## Table of density of states near the Fermi level and work function: films with (100) faces

For each of 11 films with (100) faces, the table lists the density of states near the Fermi level and work function. These are computed values, obtained with r2SCAN as implemented in VASP. Structural relaxation was done beforehand, with PBE.

```
crystal        crystal structure                     film  DOS within 0.2 eV of the Fermi level (states/eV per atom)  work function (eV)
Ir2B3(100)                  C2/m                   15.7 Å                                                      0.244               5.375
CuSe2(100)                  Pnnm                   10.1 Å                                                      0.608               5.198
Pd4Si3Ge(100)                  –  11 Å, Ge at the surface                                                      0.463               4.798
TiNbO4(100)                 Cmmm                   13.4 Å                                                      0.455               4.776
Al2CuAg(100)                Imm2                    4.4 Å                                                      0.489               4.446
ZrAl3(100)                I4/mmm                    5.9 Å                                                      0.625               4.188
V3B2(100)                 P4/mbm                    5.7 Å                                                      0.832               4.068
LaRh2As2(100)             P4/nmm                    4.3 Å                                                      0.826               4.032
TiSi(100)                   Cmmm                    5.5 Å                                                      0.804               3.976
TaNbN(100)                P4/nmm                    7.9 Å                                                      0.669               3.586
HfTi2Ni3(100)                  –   8 Å, Hf at the surface                                                      0.714               2.894
```

In most cases, the crystals with a higher density of states near the Fermi level are those with a smaller work function. The tendency does not hold for V3B2(100) and TaNbN(100). With 0.832 states/eV per atom against 0.669 states/eV per atom, V3B2(100) has the higher density of states near the Fermi level, but with 4.068 eV against 3.586 eV, its work function is larger.